# Computed interlayer binding energy and band gap of sheets that contain sulfur

Calculations with PBE+D3(BJ) in the unnamed plane-wave code supplied the interlayer binding energy and band gap shown here for 6 sheets that contain sulfur.

| crystal | form | binding energy of the two layers (J/m²) | band gap (eV) |
|---|---|---|---|
| MnS2 | parallel, S over S | 0.2538 | 0.000 |
| GaInTeS | turned 180°, S over Ga | 0.2929 | 1.015 |
| SnS2 | turned 180°, S over Sn | 0.3004 | 1.448 |
| WS2 | turned 180°, S over S | 0.3640 | 1.646 |
| WSeS | parallel, S over Se | 0.3705 | 1.091 |
| TaS2 | turned 180°, S over a hollow | 0.5477 | 0.000 |

No clear relation between band gap and interlayer binding energy appears in this table.